Below are 9 crystals that contain sodium. The columns give their minimum direct gap, density and mean nearest-neighbour distance. These values come from LDA calculations in VASP.

```
crystal    structure  minimum direct gap (eV)  density (g/cm³)  mean nearest-neighbour distance (Å)
Na3LiS4         P3m1                      1.1             2.20                               2.4533
KNa2BN2       I4/mmm                      2.5             2.39                               1.9487
Na3PS4       P-42_1c                      2.0             2.41                               2.3247
Na4Br2O       I4/mmm                      2.1             3.17                               2.3908
NaYF4           R-3m                      6.8             4.04                               2.2172
RbNaPb2I6     P4/mmm                      1.0             4.58                               3.3269
NaNbO3        Pna2_1                      2.4             4.79                               2.0011
NaLi2Bi      Heusler                      0.8             5.19                               2.9443
NaLaZr2O6     P4/mmm                      3.2             5.43                               2.1928
```

The largest minimum direct gap belongs to NaYF4, with 6.8 eV. The smallest belongs to NaLi2Bi, with 0.8 eV. Crystals with a larger minimum direct gap mostly have a smaller mean nearest-neighbour distance. This is a tendency, not a strict rule. NaYF4 and KNa2BN2 go against this tendency. NaYF4 has the larger minimum direct gap, 6.8 eV against 2.5 eV. Yet its mean nearest-neighbour distance is larger, 2.2172 Å against 1.9487 Å.